## Values of minimum direct gaps calculated for crystals that contain mercury

Calculations with MS2, carried out in GPAW, provided the minimum direct gaps of the 9 crystals that contain mercury given in the table. The geometries were not relaxed in these calculations but had been optimized earlier with PBE. The mean atomic mass depends only on the chemical formula and is therefore not a result of the calculations.

| crystal | minimum direct gap (eV) | mean atomic mass (u) |
|---|---|---|
| Cd2HgTe2Se (I-4m2) | 0.2 | 127 |
| Mg2HgTe2Se (I-4m2) | 1.1 | 97 |
| Cd2HgSeS2 (P3m1) | 0.4 | 95 |
| ZnHg2S3 (P3m1) | 0.3 | 94 |
| Be2HgTe2Se (I-4m2) | 1.0 | 92 |
| Mg5HgTe4Se2 (P3m1) | 1.0 | 83 |
| ZnHgS2 (R3m) | 0.6 | 83 |
| K2HgSiSe4 (I-4) | 1.9 | 78 |
| RbKHgO2 (I4mm) | 2.4 | 71 |

The minimum direct gap ranges from 0.2 eV for Cd2HgTe2Se to 2.4 eV for RbKHgO2. In general, a larger minimum direct gap is accompanied by a lower mean atomic mass. One deviation from the trend is found when Mg2HgTe2Se is compared with ZnHgS2: with a larger minimum direct gap (1.1 eV against 0.6 eV), Mg2HgTe2Se nevertheless has a mean atomic mass that is higher (97 u against 83 u). When the crystals are divided according to whether they contain sulfur, the mean minimum direct gap is 0.4 eV for the 3 that do and 1.3 eV for those that do not.